**Calculated electron affinity and band gap for films that contain oxygen**

Listed are 13 films that contain oxygen with their electron affinity and band gap, as calculated with PBE in VASP 6.6.1.

\begin{tabular}{lrrrr}
\hline
crystal & crystal structure & film & electron affinity (eV) & band gap (eV) \\
\hline
GeO2(001) & – & 7 Å, Ge at the surface & 6.600 & 0.465 \\
MgTiO3(001) & C2/m & 5.9 Å & 3.243 & 3.424 \\
ZnWO4(010) & P2/c & 5.8 Å & 3.973 & 3.393 \\
MgSnO3(0001) & R-3 & 14.3 Å & 3.361 & 2.751 \\
MgO(10-10) & P6\_3/mmc & 12.2 Å & 2.208 & 3.031 \\
ZrHfO4(100) & Pmmn & 5.4 Å & 2.267 & 2.606 \\
TiO2(010) & Pbca & 13.9 Å & 5.481 & 2.260 \\
AlBiO3(100) & C2/m & 11.8 Å & 3.397 & 2.486 \\
ZnHgO2(110) & Cmmm & 6.1 Å & 5.297 & 0.184 \\
Y2SO2(11-20) & P-3m1 & 7.6 Å & 1.967 & 2.601 \\
WO3(100) & P4/ncc & 10.7 Å & 7.177 & 1.435 \\
Zn3CdO4(11-20) & P3m1 & 5.0 Å & 4.607 & 1.291 \\
Gd2O3(0001) & P-3m1 & 6.0 Å & 2.981 & 2.882 \\
\hline
\end{tabular}

WO3(100) has the largest electron affinity in the table, 7.177 eV. The smallest electron affinity, 1.967 eV, belongs to Y2SO2(11-20). Where the band gap is larger, the electron affinity is mostly smaller. ZnWO4(010) departs from this. Its band gap is larger than that of Y2SO2(11-20) (3.393 eV against 2.601 eV), yet its electron affinity is larger (3.973 eV against 1.967 eV).